# Shear modulus and mean nearest-neighbour distance for a set of crystals of three elements

For this exercise I calculated the shear modulus and mean nearest-neighbour distance of 9 crystals of three elements with PET-OMat-S, running UPET 0.3.1, and collected the results in the table below.

```
crystal          structure  shear modulus (GPa)  mean nearest-neighbour distance (Å)
CoNiB                 Fmmm                110.6                                2.120
Si2GeC          I2_12_12_1                 91.7                                2.072
Nb2SnC            P6_3/mmc                 84.0                                2.410
ZrGeN2              P4/mmm                 79.6                                2.301
ZrPtSi2             Pmn2_1                 54.8                                2.588
Fe3NiSi2              Amm2                 53.6                                2.383
Mg4SiGe             P4/mmm                 43.1                                2.762
CoNiGe4               R-3m                 33.2                                2.444
NdFeS3    cubic perovskite                 20.5                                2.461
```

The shear modulus ranges from 20.5 GPa for NdFeS3 up to 110.6 GPa for CoNiB. As a rule, where the shear modulus is higher, the mean nearest-neighbour distance is smaller. Among the exceptions I count ZrPtSi2 and CoNiGe4. Here the crystal with the higher shear modulus, ZrPtSi2 (54.8 GPa against 33.2 GPa), has the larger mean nearest-neighbour distance (2.588 Å against 2.444 Å). Another pair that breaks the pattern is Mg4SiGe and NdFeS3. Of the two, Mg4SiGe has the higher shear modulus (43.1 GPa against 20.5 GPa), but its mean nearest-neighbour distance of 2.762 Å is larger than the 2.461 Å found for NdFeS3.